Maximum zone-centre phonon frequency without LO shift and density of crystals that contain antimony

The maximum zone-centre phonon frequency without LO shift and density of 10 crystals that contain antimony were calculated with PET-OMAD-S in UPET and are listed below.

```
crystal     structure  max. phonon at Γ, no LO shift (cm⁻¹)  density (g/cm³)
GaIn3Sb4          R3m                                 200.9              5.7
AlSbP2           P3m1                                 468.5              3.5
MgGeSb2         I-42d                                 253.4              4.5
NaZnSb         P4/nmm                                 186.1              4.9
AlIn5Sb6         P3m1                                 305.9              5.5
AlSb2As3         P3m1                                 384.0              4.5
WSb2S6           Aea2                                 501.0              5.0
AlSb      zinc blende                                 309.3              4.2
CdSnSbCl         Amm2                                 146.6              6.3
Pb3Sb              Pm                                  73.8             10.5
```

Range of the maximum zone-centre phonon frequency without LO shift: from 73.8 cm⁻¹ for Pb3Sb to 501.0 cm⁻¹ for WSb2S6. Crystals with a higher density mostly have a lower maximum zone-centre phonon frequency without LO shift. WSb2S6 and AlSb go against this. WSb2S6 has the higher density (5.0 g/cm³ against 4.2 g/cm³), yet its maximum zone-centre phonon frequency without LO shift is higher: 501.0 cm⁻¹ against 309.3 cm⁻¹.